Calculated values of distance to the site's neighbours, change in volume per atom and substitution energy across point defects in crystals that contain sulfur

The table below lists the distance to the site's neighbours, change in volume per atom and substitution energy of 9 point defects in crystals that contain sulfur, calculated with PET-MAD-S 1.6+D3(BJ) in UPET 0.3.1.

| crystal | crystal structure | defect | mean distance to neighbours (Å) | change in volume (%) | substitution energy (eV) |
|---|---|---|---|---|---|
| Zr2HfSe4S2 | P3m1 | P-doped, cell of 36 atoms | 2.5428 | -1.0 | 2.1 |
| Zr2Sn2Se5S3 | Cm | P-doped, cell of 24 atoms | 2.5756 | -0.6 | 2.0 |
| HfSnS4 | P2/m | Nb-doped, +1.5% biaxial strain in the (100) plane, cell of 24 atoms | 2.4857 | -0.7 | 1.9 |
| NbS3 | P-1 | Mo-doped, cell of 32 atoms | 2.5189 | -0.6 | 1.9 |
| WS2 | P6_3/mmc | As-doped, +3% biaxial strain in the (0001) plane, cell of 24 atoms | 2.5520 | 0.5 | 1.7 |
| HfS2 | CdI2 type | N-doped, +1.6% biaxial strain in the (0001) plane, cell of 27 atoms | 2.0546 | -0.4 | 1.4 |
| Mo4Se7S | P3m1 | Cl-doped, cell of 36 atoms | 2.5045 | -0.7 | 0.0 |
| SnS2 | CdI2 type | Cl-doped, +1.6% biaxial strain in the (0001) plane, cell of 27 atoms | 2.7685 | 0.1 | -0.9 |
| Zn5HgSe3S3 | P3m1 | Mg-doped, cell of 36 atoms | 2.5131 | 0.8 | -1.1 |

The substitution energy ranges from -1.1 eV for Mg-doped Zn5HgSe3S3 to 2.1 eV for P-doped Zr2HfSe4S2. Sorting the table by change in volume per atom shows the substitution energy generally decreasing, with some exceptions. Compare P-doped Zr2Sn2Se5S3 with Cl-doped Mo4Se7S: the former has the larger change in volume per atom, at -0.6 % against -0.7 %, but its substitution energy of 2.0 eV is higher than the 0.0 eV of Cl-doped Mo4Se7S. The 3 crystals that contain hafnium have a mean substitution energy of 1.8 eV, compared with 0.6 eV for the rest.

Defect energies are given for neutral defects, with atoms exchanged with the pure elements.